## Band gaps for a set of crystals of space group R-3c: calculated values

Calculations with LAK in VASP were carried out for 11 crystals of space group R-3c. The table gives the resulting band gaps. Prior to these calculations, all structures were relaxed with PBEsol. The mean atomic mass listed in the table is not a result of the calculations but follows directly from the chemical formula.

| crystal | mean atomic mass (u) | band gap (eV) |
|---|---|---|
| NaNO3 | 17.0 | 3.642 |
| CaCO3 | 20.0 | 5.803 |
| Ga2O3 | 37.5 | 3.815 |
| LaAlO3 | 42.8 | 4.756 |
| In2O3 | 55.5 | 2.079 |
| ScBSe3 | 58.5 | 1.376 |
| Cs6Cl4O | 86.8 | 2.343 |
| Cs6Br4O | 103.0 | 2.185 |
| Cs6I4O | 120.1 | 2.278 |
| Au2I3 | 154.9 | 0.000 |
| Pd2RuBi3 | 156.8 | 0.000 |

- Descending one group of the periodic table gives the series Cs6Cl4O 2.343 eV, Cs6Br4O 2.185 eV, Cs6I4O 2.278 eV, along which the band gap does not vary monotonically.
- Across the table, the mean atomic mass tends to decrease as the band gap increases, though not in every case.
- One departure from the trend concerns Cs6I4O and ScBSe3. With a band gap of 2.278 eV, Cs6I4O lies above ScBSe3 at 1.376 eV, but its mean atomic mass, 120.1 u, is higher than that of ScBSe3, 58.5 u.
- Averaged over the 8 crystals that contain oxygen, the band gap is 3.363 eV. For the others, the average is 0.459 eV.